Let's start with the table. It holds the density and formation energy of 10 crystals of space group R-3m, all computed with PBEsol in GPAW 26.7.0.

| crystal | density (g/cm³) | formation energy (eV/atom) |
|---|---|---|
| TaCo3 | 12.779 | −0.274 |
| Nb7Co6 | 9.267 | −0.228 |
| Zr7Co6 | 8.102 | −0.290 |
| FeNiAs4 | 7.321 | −0.120 |
| Y4Hf3SnO14 | 7.289 | −3.368 |
| BePbS2 | 6.445 | −0.447 |
| RbBiS2 | 5.310 | −0.819 |
| NaBiS2 | 5.246 | −0.784 |
| KBiS2 | 4.883 | −0.838 |
| GeB4 | 4.051 | 0.296 |

Knowing the formation energy of a crystal here doesn't let you guess its density. There is no clear pattern between them. The density spans from 4.051 g/cm³ for GeB4 up to 12.779 g/cm³ for TaCo3.